## Young's modulus, lattice parameter a, density and bulk modulus of crystals with the fcc structure

The table holds calculated Young's modulus, lattice parameter a, density and bulk modulus. It covers 6 crystals with the fcc structure. The calculations used vdW-DF-cx in SIESTA 5.4.2.

| crystal | Young's modulus (GPa) | a (Å) | density (g/cm³) | bulk modulus (GPa) |
|---|---|---|---|---|
| Ir | 560.74 | 3.8434 | 22.5 | 373.30 |
| Co | 286.15 | 3.4783 | 9.3 | 235.61 |
| Au | 108.95 | 4.0997 | 19.0 | 189.03 |
| Cu | 176.11 | 3.5812 | 9.2 | 173.08 |
| Ti | 103.55 | 4.0698 | 4.7 | 118.30 |
| Al | 84.13 | 4.0334 | 2.7 | 83.06 |

The bulk modulus and the Young's modulus tend to rise together. A higher bulk modulus usually comes with a higher Young's modulus. Not every pair fits. For Au the bulk modulus is 189.03 GPa and the Young's modulus is 108.95 GPa. For Cu they are 173.08 GPa and 176.11 GPa. The Young's modulus of Au is lower, although its bulk modulus is higher. The Young's modulus is highest for Ir, 560.74 GPa, and lowest for Al, 84.13 GPa.